### Change in volume per atom and distance to the site's neighbours of point defects in crystals that contain molybdenum from calculation

Using the unnamed code with HSE06, we calculated the change in volume per atom and distance to the site's neighbours of 15 point defects in crystals that contain molybdenum, and the results are collected in the table.

| crystal | crystal structure | defect | change in volume (%) | mean distance to neighbours (Å) |
|---|---|---|---|---|
| Sr3MoO6 | P2_1/c | P-doped, cell of 40 atoms | 2.34 | 1.695 |
| Nb2AlMo2C3 | P6_3/mmc | 6.25% W | 0.00 | 2.069 |
| CaMoO4 | I4_1/a | Se-doped, cell of 24 atoms | 10.80 | 2.295 |
| MoN | P6_3/mmc | 25% Lu | 6.73 | 2.387 |
| Mo3Te4 | R-3 | P-doped, cell of 28 atoms | -1.29 | 2.428 |
| MoBi6O12 | R-3 | Ge-doped, cell of 57 atoms | 0.74 | 2.447 |
| MoP | WC type | Pt-doped, cell of 36 atoms | 0.56 | 2.488 |
| MoSi2 | I4/mmm | Al-doped, cell of 27 atoms | 0.57 | 2.632 |
| Mo3Se4 | R-3 | Te-doped, cell of 28 atoms | 0.53 | 2.719 |
| PtMo3 | Pm-3n | Pd-doped, cell of 32 atoms | -0.09 | 2.764 |
| Al5Mo | R-3c | Ga-doped, cell of 48 atoms | 0.05 | 2.794 |
| Ga2Mo2C | P6_3/mmc | Si-doped, cell of 40 atoms | -0.58 | 2.847 |
| TaMoN | P4/nmm | 25% As | 23.81 | 2.848 |
| Mo3Sn | Pm-3n | Pb-doped, cell of 32 atoms | 0.41 | 2.859 |
| Mo3Ge | Pm-3n | Nb-doped, cell of 32 atoms | 0.42 | 2.866 |

Among all entries, TaMoN with 25% As shows the largest change in volume per atom (23.81 %) and P-doped Mo3Te4 the smallest (-1.29 %). Sorted by distance to the site's neighbours, the crystals fall in no recognizable order of change in volume per atom.